**Computed elastic constant C13 and basal-plane lattice thermal conductivity at 300 K for crystals that contain caesium**

Here are elastic constant C13 and basal-plane lattice thermal conductivity at 300 K of 8 crystals that contain caesium. Every number comes from a PET-OMAD-S calculation in UPET.

```
crystal  structure  C13 (GPa)  basal-plane lattice thermal conductivity at 300 K (W/(m K))
CsInS2        R-3m       28.2                                                            2
CsScSe2       R-3m       25.0                                                            3
CsYSe2        R-3m       24.1                                                            3
CsLaSe2       R-3m       22.7                                                            2
CsBiTe2       R-3m       18.8                                                            1
CsLiS       P4/nmm       14.3                                                            2
Cs2PtC2      P-3m1       10.3                                                            1
CsLiTe      P4/nmm       10.3                                                            1
```

Crystals with a higher basal-plane lattice thermal conductivity at 300 K tend to have a higher elastic constant C13 as well, though not without exceptions. CsYSe2 goes against this: its basal-plane lattice thermal conductivity at 300 K is higher than that of CsInS2 (3 W/(m K) against 2 W/(m K)), yet its elastic constant C13 is lower (24.1 GPa against 28.2 GPa). In the series CsScSe2 25.0 GPa, CsYSe2 24.1 GPa, CsLaSe2 22.7 GPa, only one element changes, down a group, and elastic constant C13 decreases each time. Mean elastic constant C13: 23.9 GPa for the 3 crystals that contain selenium, 16.4 GPa for the remaining ones.